Computed minimum direct gaps for crystals that contain arsenic

What follows are the calculated minimum direct gaps of 9 crystals that contain arsenic. The method was HSE06@PBE, and the program was GPAW 26.7.0. The crystal structures were relaxed beforehand with PBEsol. The calculations did not produce the mean atomic mass. It follows from the formula of each crystal.

| crystal | structure | mean atomic mass (u) | minimum direct gap (eV) |
|---|---|---|---|
| Al5AsP4 | I-4 | 33.37 | 2.66 |
| Al2AsP | Pmc2_1 | 39.96 | 2.47 |
| CsLu2AsC | P4mm | 113.96 | 1.66 |
| Al6SbAs2P3 | C2 | 43.87 | 1.81 |
| AlGa2InAs4 | I-42m | 72.62 | 1.23 |
| Ga2InAs2P | Imm2 | 72.51 | 1.06 |
| Ga3As2P | Pmn2_1 | 65.00 | 1.72 |
| Al3Ga2InAs6 | Pm | 65.40 | 1.49 |
| Mg3AsN | Pnma | 32.37 | 2.32 |

At the top of the minimum direct gap scale sits Al5AsP4, with 2.66 eV. At the bottom sits Ga2InAs2P, with 1.06 eV. Look down the table, and a pattern appears. A higher mean atomic mass generally goes with a smaller minimum direct gap. CsLu2AsC and Ga2InAs2P break the pattern. The mean atomic mass of CsLu2AsC, 113.96 u, is higher than the 72.51 u of Ga2InAs2P. Even so, its minimum direct gap is larger: 1.66 eV against 1.06 eV. Among the crystals, 3 contain indium. Their mean minimum direct gap is 1.26 eV, compared with 2.11 eV for the others.